# Crystals that contain carbon and their calculated Debye temperature, volume per atom, maximum zone-centre phonon frequency without LO shift and electronic permittivity

For 14 crystals that contain carbon, the table gives the Debye temperature, volume per atom, maximum zone-centre phonon frequency without LO shift and electronic permittivity as obtained from PBEsol calculations carried out with VASP.

| crystal | elastic Debye temperature (K) | volume per atom (Å³) | max. phonon at Γ, no LO shift (cm⁻¹) | electronic relative permittivity |
|---|---|---|---|---|
| ZrCO4 (I4_1/amd) | 750.06 | 9.3 | 980.25 | 4.56 |
| KTeCN (Pbcm) | 169.14 | 24.9 | 2036.93 | 3.82 |
| CO2 (I-42d) | 1041.97 | 7.6 | 1089.09 | 3.23 |
| CdCN2 (R-3m) | 319.69 | 13.1 | 2042.12 | 4.56 |
| SiCO4 (F-43m) | 806.41 | 13.4 | 1303.61 | 2.33 |
| CaCS3 (R-3c) | 276.16 | 22.2 | 920.22 | 5.07 |
| CsAlC2O6 (R-3) | 426.04 | 13.0 | 1437.46 | 2.69 |
| Ti2CN4 (P-3m1) | 420.59 | 10.3 | 2097.04 | 10.42 |
| Si5SnC6 (P31m) | 921.78 | 11.1 | 861.51 | 7.68 |
| ZrSi3C4 (Amm2) | 672.63 | 11.8 | 824.90 | 10.90 |
| RbAlC2O6 (R-3) | 478.67 | 12.2 | 1439.38 | 2.61 |
| CuSeCN (P6_3mc) | 252.66 | 19.2 | 2180.52 | 5.00 |
| CaMgC2O6 (R-3) | 603.21 | 10.6 | 1441.50 | 2.81 |
| Al2CS (I-42d) | 666.95 | 15.2 | 762.34 | 6.70 |

The highest Debye temperature in the table belongs to CO2 (1041.97 K), the lowest to KTeCN (169.14 K). Crystals with a larger volume per atom tend to have a lower Debye temperature, although the trend is not without exceptions. SiCO4 and Ti2CN4 go against this trend. SiCO4 has the larger volume per atom of the two (13.4 Å³ against 10.3 Å³), yet its Debye temperature, 806.41 K, is higher than that of Ti2CN4, 420.59 K. Taking the 4 crystals that contain nitrogen as one group and the rest as another, the mean Debye temperature comes to 290.52 K and 664.39 K.